Here we collect 16 crystals that contain gallium. For each one the table gives the transverse speed of sound, elastic constant C44, elastic constant C13 and formation energy, calculated with PBEsol using the unnamed plane-wave code.

| crystal | transverse speed of sound (km/s) | C44 (GPa) | C13 (GPa) | formation energy (eV/atom) |
|---|---|---|---|---|
| Ga3AlN4 (R-3m) | 5.0 | 141.50 | 84 | -0.4471 |
| Al4GaP5 (R3m) | 4.2 | 41.39 | 46 | -0.5441 |
| Ga4C3 (R-3m) | 4.1 | 90.03 | 56 | 0.4989 |
| Al3GaIn2N6 (P3m1) | 4.0 | 70.12 | 101 | -0.7380 |
| V2GaC (R-3m) | 3.9 | 72.15 | 111 | -0.5296 |
| AlGaS3 (R3c) | 3.5 | 36.95 | 56 | -0.8481 |
| TiGaRu2 (P4/mmm) | 3.2 | 106.37 | 171 | -0.6114 |
| Y2GaN3 (P3m1) | 2.6 | 48.17 | 108 | -1.1246 |
| Th2GaH4 (I4/mcm) | 2.6 | 65.32 | 65 | -0.5898 |
| AlGa3In2As6 (P3m1) | 2.5 | 27.47 | 31 | -0.2677 |
| Ga2SbAs (P3m1) | 2.5 | 30.64 | 29 | -0.1840 |
| AlGa2In3As6 (P3m1) | 2.4 | 25.30 | 32 | -0.2502 |
| Ga2InSb3 (I-4m2) | 2.1 | 32.76 | 36 | -0.0895 |
| Ga2CuAgSe4 (I-4) | 2.1 | 32.32 | 55 | -0.4262 |
| MgGa2Se4 (I-4) | 2.0 | 29.74 | 31 | -0.7623 |
| GaInAg2S4 (I-4) | 2.0 | 24.86 | 60 | -0.4852 |

- The highest elastic constant C44 in the table belongs to Ga3AlN4 (141.50 GPa). The lowest elastic constant C44 belongs to GaInAg2S4 (24.86 GPa).
- Crystals with a higher transverse speed of sound tend to have a higher elastic constant C44 as well, though not in every case.
- The tendency does not hold for Al4GaP5 and TiGaRu2. The transverse speed of sound of Al4GaP5 is 4.2 km/s and that of TiGaRu2 is 3.2 km/s, but the elastic constant C44 of Al4GaP5 (41.39 GPa) is lower than that of TiGaRu2 (106.37 GPa).
- A further counterexample: AlGa3In2As6 has a higher transverse speed of sound than Ga2InSb3 (2.5 km/s and 2.1 km/s), yet the elastic constant C44 of AlGa3In2As6 is lower, at 27.47 GPa against 32.76 GPa for Ga2InSb3.
- Averaged over the 3 crystals that contain nitrogen, the elastic constant C44 is 86.60 GPa, compared with 47.33 GPa for the rest.

Calculations of this kind do not tell us whether all of these crystals can actually be made. Some of them exist only on paper.